Results for crystals that contain antimony: density and maximum zone-centre phonon frequency without LO shift

We calculated the density and maximum zone-centre phonon frequency without LO shift of 16 crystals that contain antimony. The calculations used PET-MAD-S 1.6 and were run in UPET 0.3.1.

```
crystal             density (g/cm³)  max. phonon at Γ, no LO shift (cm⁻¹)
Li2VSbO6 (R-3)                 4.84                                832.73
GaIn2SbAs2 (I4mm)              6.71                                177.96
AlIn3SbP3 (Amm2)               4.59                                402.28
AlGa2InSb4 (Cm)                5.22                                310.04
Al2SbP (R3m)                   3.46                                409.02
Al3B3Sb5P (P3m1)               4.73                                634.65
AuHgPbSb2 (Cm)                10.07                                168.10
AlInSbN (R3m)                  5.34                                683.03
Al3In3Sb4P2 (P3m1)             4.66                                419.48
AlBSbAs (Pmm2)                 4.72                                564.31
Al2GaAuSb4 (Cm)                5.71                                298.59
Cu2AgSb (P3m1)                 8.64                                208.93
In5SbP4 (Imm2)                 4.98                                327.71
AlInSbN (P3m1)                 5.34                                678.13
SrCdSbF (P4/nmm)               5.98                                243.42
GaIn3Sb2As2 (Cm)               5.58                                235.91
```

AuHgPbSb2 has the highest density in the table, 10.07 g/cm³. Al2SbP has the lowest, 3.46 g/cm³. In general, a higher maximum zone-centre phonon frequency without LO shift goes with a lower density.

AlInSbN (R3m) and AlIn3SbP3 go against this. AlInSbN (R3m) has a higher maximum zone-centre phonon frequency without LO shift (683.03 cm⁻¹ against 402.28 cm⁻¹), yet its density is higher (5.34 g/cm³ against 4.59 g/cm³). Li2VSbO6 and Al2SbP form one more exception. The maximum zone-centre phonon frequency without LO shift is higher for Li2VSbO6 (832.73 cm⁻¹) than for Al2SbP (409.02 cm⁻¹). The density, however, is higher for Li2VSbO6. It is 4.84 g/cm³, compared with 3.46 g/cm³ for Al2SbP. The 9 crystals that contain aluminium have a mean density of 4.86 g/cm³. The others have a mean of 6.69 g/cm³.

Some of these crystals exist only on paper. The calculations do not show whether all of them can be made.